For 11 crystals that contain iridium I have computed the formation energy, mean nearest-neighbour distance and density with MACE-MPA-0, using MACE. The results are collected in the table below.

| crystal | structure | formation energy (eV/atom) | mean nearest-neighbour distance (Å) | density (g/cm³) |
|---|---|---|---|---|
| MnIrS4 | P2_1/c | −0.4455 | 2.2675 | 7.191 |
| CoNiIr2Si4 | Pm | −0.6147 | 2.3512 | 9.554 |
| Al6Co2CuIr3 | P-3m1 | −0.7178 | 2.5469 | 9.765 |
| NiIrRu2Ge2 | P-4m2 | −0.1095 | 2.4509 | 11.778 |
| Fe3Ir3AsP2 | Pm | −0.2416 | 2.3071 | 12.238 |
| ZrIr | CsCl type | −0.7639 | 2.8756 | 12.857 |
| IrAs | NiAs type | −0.1315 | 2.5629 | 13.306 |
| MnIr | CsCl type | −0.2066 | 2.6346 | 14.576 |
| IrRu3 | Pmm2 | −0.0390 | 2.6772 | 14.698 |
| Hf2Ir | I4/mcm | −0.6952 | 2.7992 | 15.300 |
| IrRu | R-3m | 0.0043 | 2.7189 | 17.132 |

No crystal in the table exceeds IrRu in density (17.132 g/cm³), and none falls below MnIrS4 (7.191 g/cm³). A larger mean nearest-neighbour distance goes, in most cases, with a higher density. Consider ZrIr and IrRu3. The mean nearest-neighbour distance is 2.8756 Å for ZrIr and 2.6772 Å for IrRu3, so ZrIr has the larger mean nearest-neighbour distance. Its density, however, is lower: 12.857 g/cm³, as against 14.698 g/cm³. Likewise, Al6Co2CuIr3 has a larger mean nearest-neighbour distance than Fe3Ir3AsP2, at 2.5469 Å against 2.3071 Å, while its density of 9.765 g/cm³ is nonetheless lower than the value of 12.238 g/cm³ for Fe3Ir3AsP2. Averaged over the 3 crystals that contain ruthenium, the density is 14.536 g/cm³. For the remaining crystals the mean is 11.848 g/cm³.